I ran revPBE calculations in VASP 6.6.1 for 16 elemental crystals and collected their volume per atom and density in the table below.

| crystal | structure | volume per atom (Å³) | density (g/cm³) |
|---|---|---|---|
| Ga | Cmcm | 19.73 | 5.87 |
| Cs | fcc | 128.49 | 1.72 |
| La | P6_3/mmc | 38.61 | 5.97 |
| Cu | C2/m | 12.32 | 8.56 |
| Bi | R-3m | 38.18 | 9.09 |
| Sn | diamond | 37.75 | 5.22 |
| Si | Pm-3n | 14.91 | 3.13 |
| B | P6_3/mmc | 7.95 | 2.26 |
| Sb | Pm-3n | 28.42 | 7.11 |
| Cr | P6_3/mmc | 12.05 | 7.17 |
| Ti | P6_3/mmc | 17.83 | 4.46 |
| Ga | diamond | 26.28 | 4.41 |
| Te | hcp | 32.21 | 6.58 |
| Au | fcc | 18.27 | 17.90 |
| Zr | P6_3/mmc | 23.85 | 6.35 |
| In | I4/mmm | 28.42 | 6.71 |

Cs has the largest volume per atom in the table, 128.49 Å³, and B has the smallest volume per atom, 7.95 Å³. The density and the volume per atom do not appear to be related in any clear way here. Reminder for myself: density equals mean atomic mass divided by volume per atom, and with u and Å³ the conversion factor to g/cm³ is 1.6605.